What follows is a table of minimum direct gap, volume per atom and density for 9 crystals of two elements, computed with WC in Quantum ESPRESSO 7.5. The column for mean atomic mass doesn't depend on the calculations at all, only on the formula.

| crystal | minimum direct gap (eV) | volume per atom (Å³) | density (g/cm³) | mean atomic mass (u) |
|---|---|---|---|---|
| SiO2 (Pa-3) | 4.267 | 7.4 | 4.490 | 20.0 |
| AlN (wurtzite) | 4.015 | 10.5 | 3.234 | 20.5 |
| HfO2 (rutile) | 3.927 | 12.4 | 9.387 | 70.2 |
| WO3 (ReO3 type) | 1.665 | 13.8 | 6.991 | 58.0 |
| SiO2 (P6_222) | 5.817 | 13.9 | 2.398 | 20.0 |
| BeTe (wurtzite) | 2.768 | 22.2 | 5.114 | 68.3 |
| PbS (rock salt) | 0.165 | 25.7 | 7.734 | 119.6 |
| SnO2 (Fd-3m) | 1.410 | 29.1 | 2.862 | 50.2 |
| SrTe (rock salt) | 2.337 | 35.9 | 4.983 | 107.6 |

There is a tendency for minimum direct gap and volume per atom to move in opposite directions: where the minimum direct gap is larger, the volume per atom is usually smaller. An exception shows up with SiO2 (P6_222), whose minimum direct gap of 5.817 eV is larger than that of AlN (4.015 eV). Its volume per atom, 13.9 Å³, is nonetheless larger than the 10.5 Å³ of AlN. Of all entries, SrTe shows the largest volume per atom, 35.9 Å³, and SiO2 (Pa-3) the smallest, 7.4 Å³.